Calculated elastic constant C11 and volume per atom of crystals of three elements

Every value in the table below is a calculated one: SIESTA was used with revPBE+D3 to obtain the elastic constant C11 and volume per atom of 6 crystals of three elements.

| crystal | C11 (GPa) | volume per atom (Å³) |
|---|---|---|
| GaIn2Sb3 (I-4m2) | 80 | 33.86 |
| GaIn2As3 (I-4m2) | 100 | 27.46 |
| MgSiAs2 (I-42d) | 99 | 23.53 |
| Al5BiP4 (I-4) | 124 | 22.40 |
| Sr2CaO3 (P-3m1) | 170 | 16.17 |
| MgSiN2 (I-42d) | 316 | 10.72 |

A larger volume per atom and a lower elastic constant C11 tend to go together in these crystals, even if not every crystal fits the pattern. GaIn2As3 and MgSiAs2 are an example that does not fit. Although the volume per atom of GaIn2As3 is larger (27.46 Å³, versus 23.53 Å³ for MgSiAs2), its elastic constant C11 is higher (100 GPa, versus 99 GPa). The elastic constant C11 is highest for MgSiN2 (316 GPa) and lowest for GaIn2Sb3 (80 GPa).